### Elastic constant C13, density, volume per atom and bulk modulus across crystals of space group R-3

The table lists elastic constant C13, density, volume per atom and bulk modulus for 9 crystals of space group R-3, all computed with PET-MAD-S 1.6+D3(BJ) in UPET 0.3.1.

| crystal | C13 (GPa) | density (g/cm³) | volume per atom (Å³) | bulk modulus (GPa) |
|---|---|---|---|---|
| MgSiO3 | 74.38 | 3.85 | 8.666 | 207.29 |
| MgGeO3 | 84.03 | 5.01 | 9.615 | 185.96 |
| MgSnO3 | 83.53 | 5.67 | 11.182 | 162.76 |
| Mg3WO6 | 99.39 | 5.45 | 10.753 | 145.73 |
| Ba3WO6 | 75.90 | 6.30 | 18.227 | 94.07 |
| MgSbSe3 | 14.29 | 4.92 | 25.853 | 33.90 |
| InGeTe3 | 13.01 | 6.11 | 30.993 | 26.64 |
| LiAsCl6 | 11.67 | 2.82 | 21.680 | 22.39 |
| LiAsH6 | 5.76 | 2.08 | 8.785 | 13.78 |

Crystals with a higher bulk modulus mostly have a higher elastic constant C13 too. MgSiO3 and Mg3WO6 go against this: MgSiO3 has the higher bulk modulus (207.29 GPa vs 145.73 GPa), yet its elastic constant C13 is lower (74.38 GPa vs 99.39 GPa).

The elastic constant C13 averages 83.45 GPa over the 5 crystals that contain oxygen and 11.18 GPa over the rest. The elastic constant C13 ranges from 5.76 GPa for LiAsH6 to 99.39 GPa for Mg3WO6. In the series MgSiO3 74.38 GPa, MgGeO3 84.03 GPa, MgSnO3 83.53 GPa, the elastic constant C13 neither rises nor falls all the way.